Crystals of three elements: Poisson's ratio, bulk modulus, elastic constant C44 and minimum optical phonon frequency

For 20 crystals of three elements, the Poisson's ratio, bulk modulus, elastic constant C44 and minimum optical phonon frequency were calculated with PBE, using GPAW 26.7.0, and are given in the following table.

| crystal | Poisson's ratio | bulk modulus (GPa) | C44 (GPa) | min. optical phonon at Γ (cm⁻¹) |
|---|---|---|---|---|
| GeSnS2 (R3m) | 0.256 | 36 | 26.0 | 59.5 |
| LiInS2 (I-42d) | 0.307 | 38 | 25.6 | 85.8 |
| HgCdSe2 (P-4m2) | 0.353 | 44 | 21.1 | 29.3 |
| BaAl2P2 (P6_3/mmc) | 0.225 | 59 | 38.8 | 43.4 |
| Al3SbAs2 (P3m1) | 0.254 | 60 | 31.0 | 53.6 |
| Al2SbP (P3m1) | 0.262 | 61 | 28.2 | 69.0 |
| Lu2ZnS4 (spinel) | 0.302 | 70 | 37.1 | 48.7 |
| Al4AsP3 (P-4m2) | 0.260 | 79 | 57.6 | 95.8 |
| AlInS3 (R3c) | 0.304 | 81 | 30.6 | 83.0 |
| Sc3SnB (Pm-3m) | 0.174 | 84 | 61.4 | 123.1 |
| Mg2GeO4 (P-3m1) | 0.270 | 107 | 59.3 | 120.1 |
| SrZrO3 (cubic perovskite) | 0.253 | 154 | 75.5 | -66.7 |
| TaNbP2 (P-6m2) | 0.243 | 194 | 192.0 | 183.0 |
| Nb2SiC (P4/mmm) | 0.263 | 197 | 74.1 | -36.0 |
| ScAlO3 (R-3) | 0.289 | 198 | 100.9 | 223.0 |
| VAlFe2 (Heusler) | 0.239 | 219 | 138.0 | 230.7 |
| TiNbRu2 (Heusler) | 0.366 | 225 | 79.2 | 169.4 |
| NbAlRu2 (Heusler) | 0.281 | 231 | 113.2 | 193.2 |
| RuWSi2 (Heusler) | 0.386 | 233 | 43.7 | 105.6 |
| V2RuW (Heusler) | 0.299 | 249 | 100.5 | 196.6 |

- Of all crystals listed, V2RuW has the highest bulk modulus (249 GPa) and GeSnS2 the lowest (36 GPa).
- The elastic constant C44 and the bulk modulus tend to rise together across the table.
- Of TaNbP2 and RuWSi2, it is TaNbP2 that has the higher elastic constant C44 (192.0 GPa, against 43.7 GPa for RuWSi2). Its bulk modulus, however, is lower: 194 GPa against 233 GPa.
- The mean bulk modulus is 234 GPa over the 4 crystals that contain ruthenium and 105 GPa over the remaining ones.

In the table, negative frequencies denote imaginary modes. Their presence shows that the structure is not stable in the form considered.